Computed elastic constant C11, minimum direct gap and shear modulus for crystals that contain chlorine

Runs in GPAW 26.7.0 with PBE+D3(BJ) gave the elastic constant C11, minimum direct gap and shear modulus of the 9 crystals that contain chlorine listed in the table.

| crystal | C11 (GPa) | minimum direct gap (eV) | shear modulus (GPa) |
|---|---|---|---|
| LiCl (rock salt) | 73 | 6.67 | 26.72 |
| YScCl6 (R3) | 35 | 4.08 | 7.26 |
| ZrPCl (P3m1) | 107 | 1.90 | 22.08 |
| TiAsCl (P3m1) | 106 | 0.88 | 24.74 |
| BaCl2 (P-62m) | 58 | 4.56 | 15.30 |
| HfCdCl6 (R3) | 30 | 3.70 | 6.88 |
| RbCl (rock salt) | 41 | 5.00 | 8.22 |
| ZnCl2 (P4_2/nmc) | 59 | 3.79 | 9.65 |
| CdCl2 (R-3m) | 55 | 3.63 | 10.39 |

A higher shear modulus tended to go with a higher elastic constant C11 in this table. LiCl and ZrPCl were one exception. Although LiCl had the higher shear modulus (26.72 GPa, against 22.08 GPa for ZrPCl), its elastic constant C11 of 73 GPa was lower than the 107 GPa of ZrPCl. The elastic constant C11 was highest for ZrPCl (107 GPa) and lowest for HfCdCl6 (30 GPa).